## Calculated surface energy and work function for films with (010) faces

This table gives computed surface energy and work function for 17 films with (010) faces. The calculations used PBEsol as implemented in VASP 6.6.1.

| crystal | crystal structure | film | surface energy (J/m²) | work function (eV) |
|---|---|---|---|---|
| NiPdSi2(010) | Pmn2_1 | 5.4 Å | 1.939 | 4.96 |
| Ta2NbWMo2(010) | Cmm2 | 9.2 Å | 2.813 | 4.72 |
| Ca2ZnAg(010) | Amm2 | 6.1 Å | 0.746 | 3.30 |
| HfWO4(010) | Cmmm | 10.4 Å | 1.031 | 3.44 |
| TiVO4(010) | Pc | 13.7 Å | 0.692 | 5.54 |
| W3Si5Ge(010) | Fmm2 | 20.5 Å | 2.593 | 4.42 |
| HfTiSi2(010) | P2_1/m | 3.7 Å | 2.155 | 4.22 |
| Al3Cu(010) | C2/m | 8.3 Å | 1.115 | 4.11 |
| HfTa2V2C5(010) | Immm | 6.6 Å | 1.564 | 3.62 |
| TaNbP2(010) | Imm2 | 6.6 Å | 2.938 | 4.80 |
| VCoCu(010) | Imm2 | 7.0 Å | 3.025 | 4.58 |
| ZrHfCN(010) | P2_1/m | 4.9 Å | 3.514 | 3.42 |
| HfTi2N3(010) | C2/c | 13.8 Å | 2.975 | 3.11 |
| NaCd(010) | Pmmn | 7.8 Å | 0.330 | 2.97 |
| FeNiB2(010) | P2_1/m | 7.5 Å | 3.266 | 5.17 |
| ZrInAgTe3(010) | P2_1/m | 6.1 Å | 0.491 | 4.73 |
| TiPtSi(010) | Pnma | 7.6 Å | 2.549 | 4.73 |

The surface energy spans from 0.330 J/m² for NaCd(010) to 3.514 J/m² for ZrHfCN(010). No systematic dependence of the surface energy on the work function appears in these data. TaNbP2(010) and ZrInAgTe3(010) have nearly the same work function, at 4.80 eV and 4.73 eV. Their surface energies differ clearly, at 2.938 J/m² and 0.491 J/m².